Density and mean nearest-neighbour distance for a set of crystals of two elements

Table contents: density and mean nearest-neighbour distance of 14 crystals of two elements, from PW91 calculations performed with Quantum ESPRESSO. Mean atomic masses are derived from the formulae and do not result from the calculations.

| crystal | structure | density (g/cm³) | mean atomic mass (u) | mean nearest-neighbour distance (Å) |
|---|---|---|---|---|
| ScAs | rock salt | 4.83 | 60 | 2.7411 |
| Nb3Sb | Pm-3n | 8.97 | 100 | 2.7248 |
| RuOs | P-3m1 | 17.18 | 146 | 2.6782 |
| LiZn | Fd-3m | 4.11 | 36 | 2.6684 |
| MoSi2 | I4/mmm | 6.16 | 51 | 2.6058 |
| PtGe | P2_13 | 13.20 | 134 | 2.5914 |
| AlAs | wurtzite | 3.60 | 51 | 2.4778 |
| CoGe | P2_13 | 8.82 | 66 | 2.3707 |
| CoSi | P2_13 | 6.64 | 44 | 2.3167 |
| TaN | WC type | 14.82 | 97 | 2.2361 |
| Lu2O3 | P-3m1 | 10.63 | 80 | 2.2001 |
| TaN | P-62m | 14.06 | 97 | 2.0910 |
| Ti2O3 | R-3c | 4.54 | 29 | 2.0200 |
| Si3N4 | I-43d | 3.41 | 20 | 1.7560 |

The density ranges from 3.41 g/cm³ for Si3N4 to 17.18 g/cm³ for RuOs. The data show a general trend of mean atomic mass rising with density.

CoSi deviates from this trend: its density (6.64 g/cm³) exceeds that of ScAs (4.83 g/cm³), yet its mean atomic mass (44 u) is lower than that of ScAs (60 u). Although its atoms are heavier, ScAs is less dense than CoSi because each atom takes up more room (20.6 Å³ against 10.9 Å³). Density being the mean atomic mass over the volume per atom, the volume difference outweighs the mass difference. The 3 crystals that contain silicon have a mean density of 5.40 g/cm³, against 9.52 g/cm³ for the remainder.